Crystals of space group Imm2 that contain antimony compared by mean nearest-neighbour distance, band gap and formation energy

Below are calculated values of mean nearest-neighbour distance, band gap and formation energy for 9 crystals of space group Imm2 that contain antimony. The calculations used LDA in GPAW 26.7.0.

```
crystal      mean nearest-neighbour distance (Å)  band gap (eV)  formation energy (eV/atom)
Ga3SbAsP                                    2.44          0.328                       -0.24
Ga3Sb2P                                     2.45          0.227                       -0.19
Al3SbAsP                                    2.45          1.006                       -0.37
Al3Sb2P                                     2.46          0.781                       -0.27
In3SbAsP                                    2.61          0.000                       -0.15
Ga2InSb3                                    2.64          0.000                       -0.12
GeSb2Te2Se2                                 2.70          0.000                       -0.07
TaNbSb2                                     2.75          0.000                       -0.14
GeSb2Te3Se                                  2.76          0.000                       -0.05
```

In this table, the mean nearest-neighbour distance tends to be larger where the formation energy is higher. Ga3SbAsP has a higher formation energy than Al3SbAsP, at -0.24 eV/atom against -0.37 eV/atom. Yet its mean nearest-neighbour distance is smaller, at 2.44 Å against 2.45 Å. In the series Al3SbAsP 2.45 Å, Ga3SbAsP 2.44 Å, In3SbAsP 2.61 Å, one element moves down its group of the periodic table. The mean nearest-neighbour distance does not change in one direction throughout.